Table of density of states near the Fermi level and work function for films that contain zirconium

For each of the 16 films that contain zirconium below, the density of states near the Fermi level and work function were calculated with LDA, using SIESTA 5.4.2. Structural relaxation was carried out separately, with PBEsol, before these values were calculated.

```
crystal          crystal structure                     film  DOS within 0.2 eV of the Fermi level (states/eV per atom)  work function (eV)
Zr2ZnAl2Ni(010)               C2/m                    7.6 Å                                                       0.92                3.87
ZrTa2Ga9(100)                 C2/m                    6.9 Å                                                       0.63                4.38
ZrTaNbP3(10-10)                  –  10 Å, Zr at the surface                                                       0.70                3.42
ZrCuSi2(100)                P4/nmm                    3.7 Å                                                       0.69                4.70
Zr4ZnPt(100)                  C2/m                   10.9 Å                                                       1.17                3.26
Zr2VN3(010)                   Immm                    8.9 Å                                                       0.54                2.80
ZrTiSi2(010)                Pmc2_1                   10.3 Å                                                       0.72                3.66
ZrNiSi2(100)                Pmn2_1                    7.7 Å                                                       0.34                4.08
Y2ZrB6(11-20)                    –  10 Å, Zr at the surface                                                       0.60                3.77
ZrTiSi4(010)                  Amm2                    3.6 Å                                                       1.00                4.29
ZrHf2Ti2N5(010)               Imm2                    8.8 Å                                                       0.45                2.53
ZrAlCu2(110)               Heusler                    6.6 Å                                                       0.62                4.25
ZrTi2CN2(11-20)               P3m1                    7.7 Å                                                       0.37                3.11
ZrCuSiP(100)                P4/nmm                    5.3 Å                                                       0.69                4.67
Zr2Ir(101)                  I4/mcm                    6.4 Å                                                       1.22                3.59
ZrTaC2(11-20)                 R-3m                    4.8 Å                                                       0.51                3.71
```

The work function is largest for ZrCuSi2(100), at 4.70 eV, and smallest for ZrHf2Ti2N5(010), at 2.53 eV. Knowing the density of states near the Fermi level of a crystal in this set gives little indication of its work function. Crystals that contain nitrogen, of which there are 3, have a mean work function of 2.81 eV. The rest average 3.97 eV.